We collect here the elastic constant C11 and elastic constant C12 of 16 crystals of space group P6/mmm. Each value was computed with PET-OMAD-S using UPET 0.3.1.

```
crystal   C11 (GPa)  C12 (GPa)
Hf3TaB8       541.2         50
ZrNbB4        514.1         58
WMoO6         357.3         83
YB2           329.1         50
LiPt5         272.5        123
SrGa2Ir3      247.7         93
CaPd5         201.3         88
TaAl2         191.8        118
CdCu5         185.7         92
SrPd5         179.1         83
BaPd5         152.4         77
WS3           151.4         38
TaGa2         141.8        163
LaHg2         116.7         54
BaGaAu4       107.3        128
In             70.1         43
```

Across the table, the elastic constant C12 is highest for TaGa2 and lowest for WS3. The two values are 163 GPa and 38 GPa. Knowing the elastic constant C12 of a crystal in this table says little about its elastic constant C11. Crystals that contain gallium number 3 in this table. Their mean elastic constant C12 is 128 GPa, compared with 74 GPa for the others.